# Films with (001) faces: calculated density of states near the Fermi level, work function and surface energy

Using VASP at the PBE level, we have calculated the density of states near the Fermi level, work function and surface energy of 7 films with (001) faces. The results are collected in the table below.

```
crystal,crystal structure,film,DOS within 0.2 eV of the Fermi level (states/eV per atom),work function (eV),surface energy (J/m²)
Na(001),Pm-3n,14.1 Å,0.50,2.6,0.2
Ti4NbN5(001),Immm,22.8 Å,0.46,3.0,2.5
ZrHf2C3(001),Immm,19.8 Å,0.27,3.6,3.6
Al2Ni(001),Immm,16.0 Å,0.47,4.1,1.6
Ti3Al2Cu(001),P2/m,6.8 Å,1.34,4.4,1.8
VPt2(001),Immm,16.9 Å,1.05,5.2,2.2
Pt(001),fcc,9.9 Å,1.86,5.7,1.8
```

Across the table, the density of states near the Fermi level spans from 0.27 states/eV per atom in ZrHf2C3(001) up to 1.86 states/eV per atom in Pt(001). A larger work function is, for the most part, accompanied by a higher density of states near the Fermi level. ZrHf2C3(001) and Na(001) run counter to this tendency. The work function of ZrHf2C3(001) (3.6 eV) exceeds that of Na(001) (2.6 eV), whereas the density of states near the Fermi level of ZrHf2C3(001) (0.27 states/eV per atom) is lower than that of Na(001) (0.50 states/eV per atom).